### Crystals of space group Pm that contain molybdenum compared by formation energy, lattice parameter a and density

None of the values in this table are measured. The formation energy, lattice parameter a and density of these 9 crystals of space group Pm that contain molybdenum come from PBE calculations carried out in SIESTA 5.4.2.

| crystal | formation energy (eV/atom) | a (Å) | density (g/cm³) |
|---|---|---|---|
| Nb2Mo2Se3S3 | -0.82 | 6.46 | 6.21 |
| Nb2Mo2SeS5 | -0.94 | 6.33 | 5.75 |
| Ta2NbMoP4 | -0.79 | 5.95 | 8.80 |
| Ta2WMoP4 | -0.66 | 5.84 | 10.25 |
| Mn3AuIrMo3 | 0.09 | 5.46 | 12.43 |
| Mn3PdIrMo3 | 0.04 | 5.44 | 11.31 |
| Zr3MoSi4 | -0.73 | 5.23 | 5.92 |
| TaW4Mo3 | 0.08 | 5.08 | 15.09 |
| Ta3MoSi4 | -0.37 | 4.92 | 10.21 |

Here formation energy and lattice parameter a tend to go in opposite directions: where the formation energy is higher, the lattice parameter a is mostly smaller. Mn3AuIrMo3 and Ta3MoSi4 run against this: Mn3AuIrMo3 has the higher formation energy (0.09 eV/atom against -0.37 eV/atom), yet its lattice parameter a is larger (5.46 Å against 4.92 Å). Averaged over the 3 crystals that contain niobium, the lattice parameter a is 6.25 Å, compared with 5.33 Å for the remaining ones. Of all the crystals listed, Nb2Mo2Se3S3 has the largest lattice parameter a (6.46 Å) and Ta3MoSi4 the smallest (4.92 Å).

PBE usually gives volumes slightly larger than measured, and so densities slightly too low. Calculations of this kind do not show whether all of these crystals can be made. Some of them exist only on paper.